### Change in volume per atom, maximum gap near the Fermi level and distance to the site's neighbours of point defects in crystals that contain calcium

This table holds calculated change in volume per atom, maximum gap near the Fermi level and distance to the site's neighbours for 19 point defects in crystals that contain calcium. The method was PBEsol, and the unnamed program.

| crystal | crystal structure | defect | change in volume (%) | max. gap near the Fermi level (eV) | mean distance to neighbours (Å) |
|---|---|---|---|---|---|
| CaLa2S4 | I-42d | Se-doped, cell of 28 atoms | 0.834 | 1.853 | 3.1028 |
| Ca5P8 | C2/m | La-doped, cell of 26 atoms | 0.422 | 0.852 | 3.0301 |
| Ca2NCl | R-3m | Si-doped, cell of 28 atoms | 5.721 | 1.034 | 2.7366 |
| BaSrCa2Sb2O | I4mm | As-doped, cell of 35 atoms | 3.949 | 0.421 | 2.7288 |
| CaWO4 | I4_1/a | 12.5% Ba | 3.407 | 4.145 | 2.6231 |
| BaCaW2O8 | I-4 | Sr-doped, cell of 48 atoms | 1.300 | 4.298 | 2.6127 |
| CaSO4 | Cmcm | Ag-doped, cell of 48 atoms | -0.240 | 5.032 | 2.4961 |
| CaAl2O4 | P2_1/m | Sr-doped, cell of 28 atoms | 1.895 | 5.004 | 2.4831 |
| Ca3GeS | Pnma | 25% N | -4.668 | 0.666 | 2.4411 |
| CaCu2S2 | P-3m1 | O-doped, cell of 45 atoms | 0.673 | 1.137 | 2.4145 |
| CaF2 | fluorite | Ta-doped, cell of 24 atoms | -1.593 | 6.611 | 2.2811 |
| Ca2Ga2O5 | Ima2 | S-doped, cell of 36 atoms | 4.542 | 1.932 | 2.2570 |
| CaZn3O4 | R3m | 25% F | 7.317 | 0.517 | 2.1664 |
| CaTiGeO5 | C2/c | S-doped, cell of 32 atoms | 3.214 | 2.507 | 2.1078 |
| Ca4GeN4 | P2_1/c | Sb-doped, cell of 36 atoms | 2.539 | 1.204 | 2.0173 |
| CaTa4O11 | P6_322 | Nb-doped, cell of 32 atoms | -0.001 | 3.409 | 1.9888 |
| CaV2O6 | C2/m | Ta-doped, cell of 27 atoms | 2.736 | 2.763 | 1.9280 |
| CaZnO2 | P-4m2 | Al-doped, cell of 32 atoms | 9.757 | 1.660 | 1.8113 |
| CaFe2Si4O12 | C2 | N-doped, cell of 38 atoms | -2.257 | 0.253 | 1.7383 |

The largest maximum gap near the Fermi level in the table is that of Ta-doped CaF2, at 6.611 eV, and the smallest is that of N-doped CaFe2Si4O12, at 0.253 eV. The change in volume per atom does not follow the maximum gap near the Fermi level in any evident way here.